### Maximum zone-centre phonon frequency without LO shift and mean nearest-neighbour distance of crystals that contain strontium: calculated values

The table below gives the maximum zone-centre phonon frequency without LO shift and mean nearest-neighbour distance of 20 crystals that contain strontium, calculated with MACE-MPA-0 in MACE 0.3.16.

| crystal | max. phonon at Γ, no LO shift (cm⁻¹) | mean nearest-neighbour distance (Å) |
|---|---|---|
| BaSrZr2S6 (P-6m2) | 357.2 | 2.743 |
| Sr2TiIrO6 (I4/m) | 694.5 | 2.110 |
| Ba3SrCl4O2 (Cm) | 419.6 | 2.708 |
| Ba3SrBr4O2 (Cm) | 415.9 | 2.782 |
| Sr2ZrNbS2O4 (I4/m) | 621.4 | 2.309 |
| Ba2SrTi3O9 (P-3m1) | 743.2 | 2.164 |
| SrHfNbPbO6 (F-43m) | 696.8 | 2.229 |
| Sr2ZrHfO6 (P4mm) | 778.7 | 2.196 |
| Sr3ZrTiO7 (I4mm) | 707.2 | 2.155 |
| SrAl2SnO6 (R32) | 752.5 | 1.987 |
| SrLa2SnO6 (R32) | 602.7 | 2.170 |
| SrMnSn2 (I4/mmm) | 171.4 | 3.002 |
| SrAgO2 (P4/mmm) | 497.8 | 2.274 |
| Sr3ZrRuSnO9 (P3m1) | 783.1 | 2.180 |
| SrPBr (I4mm) | 330.0 | 2.676 |
| SrRuSO2 (P4/mmm) | 447.2 | 2.275 |
| Sr2TiOsS6 (I4/m) | 393.3 | 2.525 |
| Sr2ZrNbO6 (I4/m) | 661.6 | 2.178 |
| Sr2HfTiO6 (C2/m) | 792.7 | 2.110 |
| Sr4Bi2O (I4/mmm) | 241.8 | 2.897 |

The mean nearest-neighbour distance ranges from 1.987 Å for SrAl2SnO6 to 3.002 Å for SrMnSn2. There is a general tendency for the mean nearest-neighbour distance to be smaller where the maximum zone-centre phonon frequency without LO shift is higher. For Sr3ZrRuSnO9 and Sr2TiIrO6 the tendency is reversed. The maximum zone-centre phonon frequency without LO shift is 783.1 cm⁻¹ for Sr3ZrRuSnO9 and 694.5 cm⁻¹ for Sr2TiIrO6, while the mean nearest-neighbour distance is 2.180 Å and 2.110 Å, so that the mean nearest-neighbour distance of Sr3ZrRuSnO9 is larger despite its higher maximum zone-centre phonon frequency without LO shift.